# Summary of energy above the bulk, mean nearest-neighbour distance, layer spacing and minimum direct gap for sheets that contain germanium

Listed below are 9 sheets that contain germanium together with their energy above the bulk, mean nearest-neighbour distance, layer spacing and minimum direct gap. These values were obtained from rev-vdW-DF2 calculations in VASP 6.6.1.

```
crystal          form  energy above the bulk (J/m²)  mean nearest-neighbour distance (Å)  layer spacing (Å)  minimum direct gap (eV)
Ge3Sb2O9     2 layers                         0.680                                1.793              4.806                    3.511
MgSi2GeO6    2 layers                         0.402                                1.824              6.132                    2.214
GeC          4 layers                         0.325                                1.866              3.608                    0.639
GeSnSe2S2    2 layers                         0.313                                2.536              5.963                    0.280
Ge3SnSe4     2 layers                         0.425                                2.594              5.701                    1.091
Ge2BiSbS5    2 layers                         0.304                                2.708             15.551                    0.557
ScGeSbTe4    2 layers                         0.339                                2.932             13.762                    0.234
Ge2Bi3SbTe8  2 layers                         0.320                                3.015             13.834                    0.551
GeI2         3 layers                         0.223                                3.018              6.937                    2.084
```

The layer spacing ranges from 3.608 Å for GeC to 15.551 Å for Ge2BiSbS5. A tendency is apparent: where the mean nearest-neighbour distance is larger, the layer spacing is usually larger as well. One exception is GeI2, compared with Ge2BiSbS5. Although the mean nearest-neighbour distance of GeI2 is larger (3.018 Å against 2.708 Å), its layer spacing (6.937 Å) is smaller than that of Ge2BiSbS5 (15.551 Å). A second exception is given by Ge3SnSe4 and MgSi2GeO6. Of the two, the larger mean nearest-neighbour distance belongs to Ge3SnSe4 (2.594 Å, against 1.824 Å for MgSi2GeO6), while its layer spacing of 5.701 Å is nonetheless smaller than the 6.132 Å of MgSi2GeO6. Averaged over the 4 crystals that contain antimony, the layer spacing is 11.988 Å. For the others, the average is 5.668 Å. A close match in mean nearest-neighbour distance does not imply a close match in layer spacing. The mean nearest-neighbour distance of Ge2Bi3SbTe8 is 3.015 Å and that of GeI2 is 3.018 Å, while the corresponding layer spacings are 13.834 Å and 6.937 Å.